I ran 8 crystals that contain cobalt through GPAW 26.7.0 at the PBEsol level. The table gives their net spin moment per atom and formation energy.

| crystal | structure | net moment per atom (μB) | formation energy (eV/atom) |
|---|---|---|---|
| Co3Pd3PtW | P-4m2 | 0.4 | 0.0046 |
| MnCoAs | Pmm2 | 1.0 | -0.1523 |
| TiV3CoPd3Si4 | Pm | 0.1 | -0.6415 |
| MnCo2Pd5 | Cmmm | 1.1 | 0.0166 |
| FeCoPt2 | P4/mmm | 0.0 | -0.1023 |
| Mg3CoSi2O8 | Pmc2_1 | 0.2 | -2.4875 |
| Mn2Fe3Co | P-3m1 | 1.7 | 0.0994 |
| Co4NiRh | P3m1 | 1.3 | 0.0684 |

Mg3CoSi2O8 has the lowest formation energy here, -2.4875 eV/atom. At the other end is Mn2Fe3Co, with 0.0994 eV/atom. If you sort by net spin moment per atom, the formation energy mostly rises along with it. A larger net spin moment per atom tends to mean a higher formation energy. FeCoPt2 and Mg3CoSi2O8 are a counterexample. With 0.2 μB against 0.0 μB, Mg3CoSi2O8 has the larger net spin moment per atom. But its formation energy is lower: -2.4875 eV/atom, against -0.1023 eV/atom for FeCoPt2.